**Calculated substitution energy and maximum gap near the Fermi level of fluorine-doped crystals**

The table below lists the substitution energy and maximum gap near the Fermi level of 14 fluorine-doped crystals. All values were calculated with PBE in Quantum ESPRESSO.

| crystal | crystal structure | defect | substitution energy (eV) | max. gap near the Fermi level (eV) |
|---|---|---|---|---|
| Mn3Cd2O8 | P6_3mc | F-doped, cell of 26 atoms | -0.6 | 0.565 |
| Sr2HfTiO6 | I4/m | F-doped, cell of 30 atoms | 0.2 | 2.951 |
| V2Cd2O7 | C2/m | F-doped, cell of 33 atoms | 0.3 | 2.390 |
| LuScSi2O7 | C2 | F-doped, cell of 33 atoms | 2.4 | 4.752 |
| InHO2 | Pmn2_1 | F-doped, cell of 32 atoms | -0.3 | 1.562 |
| La2O3 | P-3m1 | F-doped, cell of 30 atoms | 0.9 | 3.882 |
| Li2PdP2O7 | Imma | F-doped, cell of 24 atoms | 1.3 | 0.897 |
| Mg3Zn2CdO6 | P3m1 | F-doped, cell of 36 atoms | -0.2 | 0.395 |
| CsHSO4 | P2_1/c | F-doped, cell of 28 atoms | 0.4 | 3.037 |
| GeO2 | P4_2/mnm | F-doped, cell of 24 atoms | 0.6 | 0.665 |
| MgZnO2 | R-3m | F-doped, cell of 28 atoms | 0.8 | 2.081 |
| SiO2 | C2 | F-doped, cell of 24 atoms | 2.7 | 3.351 |
| BaTi2PbO6 | I4mm | F-doped, cell of 30 atoms | -0.1 | 2.058 |
| ZrHfO4 | P-4m2 | F-doped, cell of 24 atoms | 1.8 | 4.261 |

In most cases, a larger maximum gap near the Fermi level goes together with a higher substitution energy. One exception: F-doped Sr2HfTiO6 has a larger maximum gap near the Fermi level than F-doped Li2PdP2O7 (2.951 eV against 0.897 eV), while the substitution energy of F-doped Sr2HfTiO6 is lower (0.2 eV against 1.3 eV). Splitting the table by whether the crystals contain cadmium gives 3 crystals with a mean substitution energy of -0.2 eV, and a mean of 1.0 eV for the rest. Of the crystals in the table, F-doped SiO2 has the highest substitution energy, at 2.7 eV, and F-doped Mn3Cd2O8 has the lowest, at -0.6 eV.

For these defects, which are neutral, the energies are based on exchanging atoms with the pure elements.